**Work function and surface energy in films that contain copper, calculated values**

The work function and surface energy shown for these 15 films that contain copper come from r2SCAN calculations run in the unnamed code.

| crystal | crystal structure | film | work function (eV) | surface energy (J/m²) |
|---|---|---|---|---|
| Al3Cu(010) | C2/m | 8.4 Å | 4.1 | 1.03 |
| Sr2Cu3O5(100) | Cmmm | 7.8 Å | 4.3 | 1.04 |
| ZnCu(11-20) | R-3m | 5.3 Å | 4.3 | 1.39 |
| Cu4Pt(001) | Immm | 13.0 Å | 4.3 | 1.95 |
| ScInCu(11-20) | P6_3/mmc | 9.0 Å | 4.3 | 1.43 |
| TiAlCu2(110) | P4mm | 4.1 Å | 4.3 | 1.62 |
| Cu2Ag3(101) | P4/nmm | 5.6 Å | 4.4 | 1.20 |
| Cu5Pt(010) | C2/m | 11.8 Å | 4.5 | 1.69 |
| Al4CuPt(11-20) | R-3m | 8.2 Å | 4.5 | 1.48 |
| Cu3Sn(001) | Pmmn | 4.8 Å | 4.5 | 0.81 |
| In2CuAsSe2(100) | I-4m2 | 6.3 Å | 4.6 | 0.56 |
| Al2CuAsSe2(100) | I-4m2 | 9.9 Å | 4.6 | 0.67 |
| Al5Ni2Cu3(010) | Cm | 8.0 Å | 4.8 | 1.68 |
| Al4Ni5Cu(110) | P4/mmm | 6.1 Å | 4.8 | 1.77 |
| AlNiCu2(110) | F-43m | 8.1 Å | 4.8 | 1.76 |

At 1.95 J/m², the surface energy of Cu4Pt(001) is the highest in the table. That of In2CuAsSe2(100), at 0.56 J/m², is the lowest. The surface energy and the work function vary here without a clear connection. For the 3 crystals that contain nickel, the mean surface energy comes to 1.74 J/m². For the others it comes to 1.24 J/m².